Here are the substitution energy, distance to the site's neighbours, change in volume per atom and maximum gap near the Fermi level I calculated for 15 point defects in crystals that contain selenium, using rev-vdW-DF2 as implemented in VASP.

```
crystal,crystal structure,defect,substitution energy (eV),mean distance to neighbours (Å),change in volume (%),max. gap near the Fermi level (eV)
ScAlSe3,P3m1,"Pb-doped, cell of 35 atoms",2.05,2.875,3.635,1.5
SbSeI,P2_1/c,"Te-doped, cell of 36 atoms",1.67,2.987,-0.640,1.0
Al8Se7S,Pm,"Sb-doped, cell of 32 atoms",2.66,2.647,0.911,0.8
W3MoSe4S4,Pmm2,"Cl-doped, cell of 24 atoms",0.72,2.485,-1.639,0.7
Sb2Se3,Pnma,"P-doped, cell of 40 atoms",1.37,2.631,-0.582,0.7
MoTeSe,P-6m2,"W-doped, cell of 24 atoms",0.39,2.564,0.123,0.6
PbSe,Cmcm,"As-doped, cell of 24 atoms",1.80,3.003,-0.757,0.5
Ga2SeS,R3m,"Sb-doped, cell of 28 atoms",1.97,2.619,1.839,0.5
WMo2Se2S4,P3m1,"As-doped, cell of 36 atoms",1.41,2.549,-0.930,0.4
Hf2Se3S,P3m1,"Zr-doped, cell of 24 atoms",-0.04,2.687,0.122,0.3
GeBi2Se4,R3m,"Sb-doped, cell of 28 atoms",0.15,2.748,1.625,0.3
WMo3Te4Se4,P3m1,"S-doped, cell of 48 atoms",-1.20,2.421,-0.791,0.3
ZrSe2,CdI2 type,"Y-doped, cell of 27 atoms",-0.21,2.811,0.667,0.2
W2TeSeS2,P3m1,"Nb-doped, cell of 24 atoms",-0.96,2.601,0.639,0.2
WMoTe2SeS,P3m1,"As-doped, cell of 24 atoms",1.32,2.533,-1.131,0.2
```

The substitution energy and the maximum gap near the Fermi level broadly go together here, so that a higher substitution energy usually comes with a larger maximum gap near the Fermi level. An example that does not follow the pattern is As-doped PbSe, whose substitution energy of 1.80 eV exceeds the 0.72 eV of Cl-doped W3MoSe4S4, while the maximum gap near the Fermi level of As-doped PbSe (0.5 eV) is smaller than that of Cl-doped W3MoSe4S4 (0.7 eV).